# Calculated maximum atomic spin moment and lattice parameter a of crystals of space group F-43m that contain sulfur

Calculations with VASP 6.6.1 at the PBE level have now been completed for 7 crystals of space group F-43m that contain sulfur, and the table gives their maximum atomic spin moment and lattice parameter a.

| crystal | max. spin moment of an atom (μB) | a (Å) |
|---|---|---|
| Cr4InCuS8 | 2.898 | 10.1225 |
| Cr4AlAgS8 | 2.917 | 10.1139 |
| LiCr4AlS8 | 2.910 | 10.0387 |
| Cr4GaS8 | 2.737 | 9.9059 |
| V4GaS8 | 1.209 | 9.7273 |
| V4AlS8 | 1.207 | 9.7144 |
| ZnFeCo4S8 | 2.805 | 9.5591 |

- Where the maximum atomic spin moment is larger, the lattice parameter a is usually larger too.
- Against this trend, ZnFeCo4S8 has a larger maximum atomic spin moment than V4GaS8 (2.805 μB and 1.209 μB), but its lattice parameter a of 9.5591 Å is smaller than the 9.7273 Å of V4GaS8.
- Ranked by maximum atomic spin moment, Cr4AlAgS8 stands at the top with 2.917 μB and V4AlS8 at the bottom with 1.207 μB.
- Averaged over the 4 crystals that contain chromium, the maximum atomic spin moment is 2.865 μB, compared with 1.740 μB for all others.